**Properties of crystals of space group Fm-3m: maximum atomic spin moment and volume per atom**

For 13 crystals of space group Fm-3m, the maximum atomic spin moment and volume per atom were computed with PBEsol using GPAW, and the results are given in the table. No calculation is involved in the mean atomic mass, which is obtained from the formula of each crystal.

```
crystal	mean atomic mass (u)	max. spin moment of an atom (μB)	volume per atom (Å³)
Mg2TaFeO6	38.1	0.91	10.873
Sr2NiWO6	51.4	1.61	12.046
Sr2FeBiO6	53.6	2.47	13.357
Fe3Ge	60.0	2.53	11.309
Ba2CoMoO6	52.6	2.59	12.821
Sr2CoMoO6	42.6	2.61	11.988
Na2MnF6	23.9	2.69	12.472
Rb2MnF6	37.8	2.69	16.842
K2MnF6	27.5	2.69	14.985
K3CrF6	28.3	2.69	16.459
KNa2CrF6	25.1	2.69	15.959
Cs2NaCoF6	46.2	3.09	16.194
K3FeF6	28.7	4.13	16.959
```

Of the crystals listed, K3FeF6 has the largest volume per atom, at 16.959 Å³, and Mg2TaFeO6 has the smallest, at 10.873 Å³. A larger volume per atom tends to go with a larger maximum atomic spin moment, although the relation is not strict.

Against this tendency, the maximum atomic spin moment of Sr2FeBiO6 is smaller than that of Sr2CoMoO6, 2.47 μB as opposed to 2.61 μB, even though Sr2FeBiO6 has the larger volume per atom of the two (13.357 Å³ as opposed to 11.988 Å³). The comparison of Sr2NiWO6 with Fe3Ge also runs against the tendency. With a volume per atom of 12.046 Å³, compared with 11.309 Å³ for Fe3Ge, Sr2NiWO6 has the larger volume per atom of the two, but its maximum atomic spin moment is smaller: 1.61 μB against 2.53 μB.